## Worked example: band gap, mean nearest-neighbour distance, work function and surface energy of films with (11-20) faces

Here 17 films with (11-20) faces are compared by their band gap, mean nearest-neighbour distance, work function and surface energy, each value calculated with PBEsol as implemented in VASP 6.6.1.

```
crystal            crystal structure    film  band gap (eV)  mean nearest-neighbour distance (Å)  work function (eV)  surface energy (J/m²)
ZnCuO2(11-20)                   P3m1   8.0 Å          0.000                                 1.89                 5.7                    0.9
NbVC2(11-20)                   P-6m2   9.1 Å          0.000                                 1.97                 3.9                    3.2
ZrVC2(11-20)                    R-3m   6.2 Å          0.000                                 2.00                 3.5                    3.0
TiMoN2(11-20)                  P-6m2   8.5 Å          0.000                                 2.06                 4.1                    2.9
HfN(11-20)                  wurtzite   3.5 Å          0.000                                 2.10                 3.6                    1.1
HfTaCN(11-20)                    R3m   6.3 Å          0.000                                 2.11                 3.8                    3.3
TaNbCN(11-20)                   P3m1   8.9 Å          0.000                                 2.13                 4.3                    3.0
NiTeSe(11-20)                   P3m1   5.5 Å          0.000                                 2.36                 4.9                    0.8
TaP(11-20)                   WC type   9.9 Å          0.000                                 2.48                 4.2                    2.9
NbMoAs2(11-20)                 P-6m2   9.5 Å          0.000                                 2.52                 4.4                    1.4
Mg2ZnNiSn2(11-20)                R3m   4.4 Å          0.000                                 2.56                 4.0                    0.9
LiPd(11-20)                  WC type   8.2 Å          0.000                                 2.58                 3.7                    1.4
In2SbP(11-20)                   R-3m   7.9 Å          0.000                                 2.72                 4.5                    0.6
SrZrPI(11-20)                    R3m   6.0 Å          0.000                                 2.74                 2.6                    0.7
Pd2PtBi3(11-20)                 R-3c   7.4 Å          0.000                                 2.76                 4.3                    0.8
Sb(11-20)                       R-3m  13.0 Å          0.000                                 2.86                 4.3                    0.5
Bi4Te3(11-20)                   R-3m  11.2 Å          0.000                                 3.01                 4.3                    0.5
```

For HfN(11-20) the mean nearest-neighbour distance is 2.10 Å, for TaNbCN(11-20) it is 2.13 Å, nearly equal. Their surface energy, however, is 1.1 J/m² and 3.0 J/m² respectively. Next, set mean nearest-neighbour distance against surface energy. On the whole, the crystals with a larger mean nearest-neighbour distance are those with a lower surface energy. Against the tendency, TaNbCN(11-20) combines a larger mean nearest-neighbour distance than ZnCuO2(11-20) (2.13 Å against 1.89 Å) with a surface energy that is higher (3.0 J/m² against 0.9 J/m²). If only the 4 crystals that contain carbon are taken, the mean surface energy is 3.1 J/m². Without them it is 1.2 J/m².